Calculated mean nearest-neighbour distance and Fermi velocity for crystals of two elements

The table lists the mean nearest-neighbour distance and Fermi velocity of 10 crystals of two elements. I calculated all values with MS2 in GPAW 26.7.0.

```
crystal     structure  mean nearest-neighbour distance (Å)  mean Fermi velocity (×10⁵ m/s)
VS            WC type                                 2.38                             3.5
TiAu        CsCl type                                 2.81                             3.6
TaPt           P4/mmm                                 2.78                             6.4
Cu2C     antifluorite                                 2.14                             6.8
CuPt             R-3m                                 2.64                             7.4
CaHg        CsCl type                                 3.25                             8.5
HgTe        rock salt                                 3.00                             8.8
AgAu          WC type                                 2.88                            12.5
GeAs        rock salt                                 2.67                            14.9
BP            WC type                                 2.17                            14.9
```

I see no clear connection between the Fermi velocity and the mean nearest-neighbour distance of these crystals. The largest mean nearest-neighbour distance in the table belongs to CaHg (3.25 Å), the smallest to Cu2C (2.14 Å).